### Effective hole mass, shear modulus, Poisson's ratio and elastic constant C33 of crystals that contain tellurium: calculated values

Below are calculated values of effective hole mass, shear modulus, Poisson's ratio and elastic constant C33 for 7 crystals that contain tellurium. All calculations used PBE in VASP 6.6.1.

```
crystal	structure	hole mass (mₑ)	shear modulus (GPa)	Poisson's ratio	C33 (GPa)
Zn2TeSe	R3m	0.17	24.1	0.288	94.01
GeTe	R3m	0.20	23.9	0.206	36.20
Be2HgTe2Se	I-4m2	0.21	27.1	0.279	82.51
Be2Cd2Te3Se	R3m	0.32	21.9	0.293	99.55
Mg4TeSe2S	P3m1	0.50	15.1	0.344	66.36
Mg4Te2SeS	P3m1	0.51	13.8	0.345	62.27
Y2MgTe4	P-6m2	0.72	4.7	0.431	72.04
```

Y2MgTe4 has the largest effective hole mass in the table, 0.72 mₑ, and Zn2TeSe the smallest, 0.17 mₑ. Crystals with a higher shear modulus mostly have a smaller effective hole mass.

One exception is Be2HgTe2Se against Zn2TeSe: Be2HgTe2Se has the higher shear modulus (27.1 GPa against 24.1 GPa), yet its effective hole mass is larger (0.21 mₑ against 0.17 mₑ). Mean effective hole mass: 0.58 mₑ for the 3 crystals that contain magnesium, 0.23 mₑ for the rest.